## Formation energy, density of states near the Fermi level and lattice parameter c of crystals of space group Pmmn that contain copper

The table below lists the formation energy, density of states near the Fermi level and lattice parameter c of 6 crystals of space group Pmmn that contain copper, all calculated with PBE in SIESTA 5.4.2.

| crystal | formation energy (eV/atom) | DOS within 0.2 eV of the Fermi level (states/eV per atom) | c (Å) |
|---|---|---|---|
| AlCu3 | -0.2252 | 0.3 | 4.5014 |
| Cu3Ge | -0.0167 | 0.3 | 4.5811 |
| Cu3Sn | 0.0163 | 0.3 | 4.8481 |
| NiCu2Sn | -0.0209 | 0.5 | 4.8770 |
| CoCu2Sn | 0.1351 | 0.7 | 4.9192 |
| Cu2SnBi | 0.2170 | 0.4 | 6.0527 |

The largest lattice parameter c in the table belongs to Cu2SnBi (6.0527 Å). The smallest lattice parameter c belongs to AlCu3 (4.5014 Å). In most cases, the crystals with a higher formation energy also show a larger lattice parameter c. Exceptions exist. For Cu3Ge, the formation energy is -0.0167 eV/atom and the lattice parameter c 4.5811 Å, for NiCu2Sn they are -0.0209 eV/atom and 4.8770 Å, so the formation energy of Cu3Ge is higher while its lattice parameter c is smaller.